We run revPBE calculations in SIESTA 5.4.2 on 18 crystals that contain phosphorus and collect their density of states near the Fermi level, density and mean nearest-neighbour distance in the table below. We don't compute the mean atomic mass. It follows directly from the chemical formula.

```
crystal           DOS within 0.2 eV of the Fermi level (states/eV per atom)  density (g/cm³)  mean nearest-neighbour distance (Å)  mean atomic mass (u)
BaRu2P2 (I4/mmm)                                                        0.3             6.50                                 2.57                  80.3
WP (WC type)                                                            0.4            12.01                                 2.48                 107.4
Al2PN (P-4m2)                                                           0.1             2.68                                 2.09                  24.7
MoP (WC type)                                                           0.4             7.16                                 2.47                  63.5
SrHfP2 (R-3m)                                                           0.1             5.87                                 2.78                  82.0
GaSbP2 (P-4m2)                                                          0.4             3.94                                 2.52                  63.4
InBP2 (P3m1)                                                            0.1             4.13                                 2.16                  46.9
NbP (WC type)                                                           0.3             6.33                                 2.56                  61.9
BaIr2P2 (I4/mmm)                                                        0.5             9.45                                 2.60                 116.7
TaNb3P4 (Imm2)                                                          0.2             7.48                                 2.55                  72.9
AlIn4P2N3 (R3m)                                                         0.1             5.10                                 2.24                  59.0
HfCo3P2 (P6/mmm)                                                        0.8             9.15                                 2.37                  69.5
TaP (WC type)                                                           0.2            10.94                                 2.55                 106.0
NiP2 (Pnnm)                                                             0.3             4.68                                 2.23                  40.2
AlBPN (Cm)                                                              0.1             2.80                                 1.82                  20.7
Ta2NbP3 (P-6)                                                           0.4             8.29                                 2.45                  91.3
Ga2SbAsP2 (Imm2)                                                        0.4             4.21                                 2.51                  66.3
HfTi3P3C (R3m)                                                          0.5             5.93                                 2.42                  53.4
```

Of all these crystals, AlBPN shows the smallest mean nearest-neighbour distance at 1.82 Å, while SrHfP2 reaches 2.78 Å, the largest mean nearest-neighbour distance here. If we compare any two crystals, the one with the higher mean atomic mass most often has the larger mean nearest-neighbour distance as well. Take Ta2NbP3 and NbP. The mean atomic mass of Ta2NbP3 is higher, 91.3 u against 61.9 u, but its mean nearest-neighbour distance, 2.45 Å, is smaller than that of NbP, 2.56 Å.

These results leave open whether every crystal in the list can be made, and some of them exist only on paper.